This table collects bulk modulus, maximum zone-centre phonon frequency without LO shift and minimum optical phonon frequency for 8 crystals of space group Pmm2 that contain arsenic, all obtained from PET-OMAD-S calculations in UPET 0.3.1.

```
crystal       bulk modulus (GPa)  max. phonon at Γ, no LO shift (cm⁻¹)  min. optical phonon at Γ (cm⁻¹)
HfNb2MoAs4                 153.2                                 274.7                               60
Al7GaAs4P4                  75.6                                 410.8                               76
AlGa3SbAs3                  58.2                                 353.4                               56
Al2In4Sb3As3                50.0                                 325.3                               34
GaIn3As3N                   68.4                                 395.8                               41
Cd3AsP                      54.9                                 236.1                               25
Al2In2Sb3As                 48.5                                 321.9                               40
Al8SbAs6P                   66.6                                 393.5                               73
```

The bulk modulus ranges from 48.5 GPa for Al2In2Sb3As to 153.2 GPa for HfNb2MoAs4. Most crystals with a higher minimum optical phonon frequency also show a higher bulk modulus. The tendency does not hold for Al2In2Sb3As and Cd3AsP. Although Al2In2Sb3As has the higher minimum optical phonon frequency, 40 cm⁻¹ against 25 cm⁻¹, its bulk modulus of 48.5 GPa is lower than the 54.9 GPa of Cd3AsP. For the 5 crystals that contain aluminium, the mean bulk modulus is 59.8 GPa, compared with 92.2 GPa for the others.

The calculations do not address whether these crystals can all be made. Some have not been made.